Density and mean nearest-neighbour distance computed for a set of crystals of space group C2/m

The table lists density and mean nearest-neighbour distance for 8 crystals of space group C2/m, calculated with PET-OMat-S in UPET 0.3.1. The mean atomic mass in the table comes from the formula of each crystal rather than from the calculations.

```
crystal     density (g/cm³)  mean atomic mass (u)  mean nearest-neighbour distance (Å)
CoNi2Sn2S2             6.94                    68                               2.3267
Sn2Pb3Se5              7.15                   125                               3.0546
CoCu                   8.96                    61                               2.4530
Nb2W5                 15.71                   158                               2.7749
Al7Co                  3.41                    31                               2.6560
TaAg5                 11.27                   120                               2.8524
Cd6Se5S                6.55                    92                               2.8143
Y2AlN3                 5.21                    41                               2.1887
```

The density ranges from 3.41 g/cm³ for Al7Co to 15.71 g/cm³ for Nb2W5. As a rule, though not without exceptions, the density is higher for crystals whose mean atomic mass is higher. The tendency does not hold for Cd6Se5S and CoCu. Although the mean atomic mass of Cd6Se5S is higher (92 u compared with 61 u), its density of 6.55 g/cm³ is lower than the 8.96 g/cm³ of CoCu. Cd6Se5S is less dense than CoCu even though its atoms are heavier on average. The reason is that the volume per atom of Cd6Se5S is 23.28 Å³, compared with 11.36 Å³ for CoCu, and in the ratio that defines density this larger volume wins out.